## Crystals with the zinc-blende structure and their calculated formation energy, elastic constant C12 and lattice parameter a

The table lists the formation energy, elastic constant C12 and lattice parameter a of 19 crystals with the zinc-blende structure, as calculated with PBEsol in VASP 6.6.1.

| crystal | formation energy (eV/atom) | C12 (GPa) | a (Å) |
|---|---|---|---|
| PtGe | −0.1211 | 116 | 5.550 |
| BeO | −2.8388 | 154 | 3.803 |
| BeSe | −0.8009 | 54 | 5.135 |
| ZrC | −0.2288 | 141 | 5.049 |
| InAs | −0.1973 | 44 | 6.091 |
| BSb | 0.3691 | 63 | 5.234 |
| MgTe | −0.8215 | 32 | 6.441 |
| LiBr | −1.6566 | 19 | 5.807 |
| GaBi | 0.0536 | 33 | 6.332 |
| WC | 0.5352 | 249 | 4.666 |
| ZnO | −1.4822 | 133 | 4.559 |
| PdSi | −0.0192 | 112 | 5.383 |
| AgBr | −0.3769 | 36 | 6.136 |
| BP | −0.4365 | 81 | 4.521 |
| TaGe | 1.0930 | 94 | 5.791 |
| GeC | 0.3588 | 114 | 4.564 |
| GeSn | 0.0299 | 38 | 6.131 |
| ScN | −1.7210 | 134 | 4.848 |
| CuBr | −0.3377 | 50 | 5.590 |

The lattice parameter a and the formation energy do not appear to be related in any clear way here. A mean formation energy of 0.3402 eV/atom is found for the 4 crystals that contain germanium, compared with −0.6640 eV/atom for the remainder. Among the crystals listed, TaGe has the highest formation energy, at 1.0930 eV/atom, and BeO the lowest, at −2.8388 eV/atom.